**Crystals with the half-Heusler structure that contain silicon compared by lattice parameters a**

Here we compare 14 crystals with the half-Heusler structure that contain silicon by their lattice parameters a. The values are not measured but calculated, with PBEsol in CP2K. The mean atomic mass needs no calculation of this kind, since it follows from the formula alone.

| crystal | mean atomic mass (u) | a (Å) |
|---|---|---|
| PtSiGe | 99 | 5.899 |
| TaCoSi | 89 | 5.577 |
| TiNiSi | 45 | 5.521 |
| PtRhSi | 109 | 5.626 |
| NbCoSi | 60 | 5.590 |
| NiRuSi | 63 | 5.470 |
| TiCoSi | 45 | 5.521 |
| TaPtSi | 135 | 5.957 |
| NiPtSi | 94 | 5.562 |
| ZrPtSi | 105 | 6.081 |
| RuMoSi | 75 | 5.781 |
| PdPtSi | 110 | 5.687 |
| TiPtSi | 90 | 5.852 |
| VCoSi | 46 | 5.368 |

Of all the crystals listed, ZrPtSi has the largest lattice parameter a (6.081 Å) and VCoSi the smallest (5.368 Å). By and large, lattice parameter a and mean atomic mass rise together in this table, with a larger lattice parameter a usually meaning a higher mean atomic mass.

An exception is PtSiGe: its lattice parameter a is larger than that of PdPtSi (5.899 Å against 5.687 Å), yet its mean atomic mass is lower (99 u against 110 u). Along VCoSi 5.368 Å, NbCoSi 5.590 Å, TaCoSi 5.577 Å, where one element moves down its group while the rest stay the same, the lattice parameter a follows no consistent direction.